Minimum direct gap and electron affinity of films that contain oxygen

Here are 9 films that contain oxygen with their minimum direct gap and electron affinity. Every value comes from an SCAN calculation in VASP. The atoms sit where a prior PBE relaxation put them.

<table>
<tr><th>crystal</th><th>crystal structure</th><th>film</th><th>minimum direct gap (eV)</th><th>electron affinity (eV)</th></tr>
<tr><td>Al2O3(100)</td><td>C2/m</td><td>17.4 Å</td><td>5.2</td><td>2.3</td></tr>
<tr><td>SiO2(110)</td><td>C222_1</td><td>4.4 Å</td><td>6.1</td><td>2.7</td></tr>
<tr><td>SnSiO4(100)</td><td>P-42_1m</td><td>9.1 Å</td><td>2.3</td><td>5.5</td></tr>
<tr><td>NaAlO2(010)</td><td>Pna2_1</td><td>7.1 Å</td><td>3.5</td><td>2.5</td></tr>
<tr><td>Si2Ge3O10(001)</td><td>–</td><td>7 Å, Si at the surface</td><td>1.0</td><td>7.0</td></tr>
<tr><td>GeSnO4(100)</td><td>Pmn2_1</td><td>9.3 Å</td><td>0.7</td><td>6.3</td></tr>
<tr><td>Ga2O3(0001)</td><td>–</td><td>9 Å, Ga at the surface</td><td>3.2</td><td>4.1</td></tr>
<tr><td>SrHfO3(100)</td><td>I4/mcm</td><td>5.8 Å</td><td>4.2</td><td>1.5</td></tr>
<tr><td>LaOF(110)</td><td>half-Heusler</td><td>10.2 Å</td><td>4.4</td><td>0.7</td></tr>
</table>

Looking at minimum direct gap, the range runs from 0.7 eV for GeSnO4(100) up to 6.1 eV for SiO2(110). Electron affinity and minimum direct gap roughly move against each other: where the electron affinity is larger, the minimum direct gap is mostly smaller. Take SiO2(110) and SrHfO3(100): the electron affinity is larger for SiO2(110) (2.7 eV against 1.5 eV), but the minimum direct gap is larger (6.1 eV against 4.2 eV).